The table below gives the band gap and effective electron mass of 14 crystals of space group P-1, calculated with rVV10 in the unnamed plane-wave code.

| crystal | band gap (eV) | electron mass (mₑ) |
|---|---|---|
| H11C16N3 | 1.70 | 5.421 |
| TeH5C9ClO | 0.78 | 2.641 |
| H16C11S2 | 1.57 | 2.611 |
| H2C7S6 | 0.97 | 2.458 |
| PdPtS4O10 | 0.51 | 2.438 |
| As2H2C9S2Cl2 | 0.78 | 2.413 |
| H2Se6C7 | 0.70 | 2.299 |
| PdPtSe4O10 | 0.66 | 2.153 |
| H16C11O2 | 2.69 | 1.032 |
| H2C10SO2F4 | 2.63 | 1.031 |
| PtH12C12N2Cl4 | 0.92 | 0.917 |
| H12C20S | 0.80 | 0.888 |
| MnSb2F12 | 1.06 | 0.745 |
| MoTe4Br | 0.71 | 0.482 |

There is no clear connection between the effective electron mass and the band gap of these crystals. The 10 crystals that contain carbon have a mean band gap of 1.35 eV, while the others have a mean of 0.73 eV.